Crystals of space group Cm, minimum direct gap, maximum zone-centre phonon frequency without LO shift, effective electron mass and minimum optical phonon frequency

The table holds 14 crystals of space group Cm with their minimum direct gap, maximum zone-centre phonon frequency without LO shift, effective electron mass and minimum optical phonon frequency, all calculated with PBEsol using the unnamed code.

```
crystal,minimum direct gap (eV),"max. phonon at Γ, no LO shift (cm⁻¹)",electron mass (mₑ),min. optical phonon at Γ (cm⁻¹)
Al3GaO6,4.07,796.3,0.35,155
SiGe3Sn2N8,1.13,861.6,0.18,125
TaAl2SbO8,3.13,945.2,0.56,102
SiGeSnN4,1.10,822.3,0.28,100
LuAl2GaO6,3.18,797.8,0.36,88
ScGa2In3N6,0.82,644.2,0.13,87
MgZnCdO3,0.82,532.0,0.18,86
AlGaInAs3,0.52,346.9,0.04,60
MgCu2SiSe3S,0.99,457.3,0.14,57
WSnO5,2.13,914.1,1.65,55
Zn2CdTe2Se,0.70,208.4,0.07,42
ScZnCuSe3,1.15,290.1,0.30,39
In4I2BrCl,0.92,114.7,0.18,22
BaZr2PbO6,3.77,716.0,0.66,-29
```

The effective electron mass of WSnO5, 1.65 mₑ, is the largest effective electron mass here, while that of AlGaInAs3, 0.04 mₑ, is the smallest effective electron mass. The effective electron mass and the minimum direct gap tend to rise together in this table, although a few rows break the pattern. Compare WSnO5 and Al3GaO6. The effective electron mass of WSnO5 is larger (1.65 mₑ against 0.35 mₑ), and still its minimum direct gap is smaller (2.13 eV against 4.07 eV). A note on the phonon frequencies: I list imaginary frequencies as negative numbers. Where one appears, the structure is not stable in this form. These calculations don't tell me whether all of these crystals can actually be made. Some exist only on paper.